Summary of volume per atom, density and elastic constant C33 in crystals that contain silicon

Below are volume per atom, density and elastic constant C33 of 11 crystals that contain silicon, all computed with MACE-MPA-0 using MACE 0.3.16.

```
crystal,structure,volume per atom (Å³),density (g/cm³),C33 (GPa)
Si3Pb,P-4m2,25.11,4.8,89.43
Si6Ge5Sn,P3m1,22.70,4.0,151.32
Mg3SiSe,P3m1,22.63,2.6,30.58
Si3GeC,R3m,16.70,3.4,210.90
ZrNbSiN,R3m,14.84,6.3,115.53
SiPbC2,P3m1,14.54,7.4,339.85
TiCo2PdSi8,P4/mmm,14.49,4.7,211.12
TaIr6SiGe,P-6,14.48,18.3,421.65
Co2PtSi6,P-3m1,14.06,6.3,259.16
MgSiN2,R3m,11.08,3.0,361.53
ZnCuSi2O6,R3,9.34,5.0,251.09
```

The highest elastic constant C33 belongs to TaIr6SiGe (421.65 GPa), the lowest to Mg3SiSe (30.58 GPa). A higher elastic constant C33 mostly goes with a smaller volume per atom. This does not hold for TaIr6SiGe and ZnCuSi2O6. Although TaIr6SiGe has the higher elastic constant C33 (421.65 GPa against 251.09 GPa), its volume per atom of 14.48 Å³ is larger than the 9.34 Å³ of ZnCuSi2O6.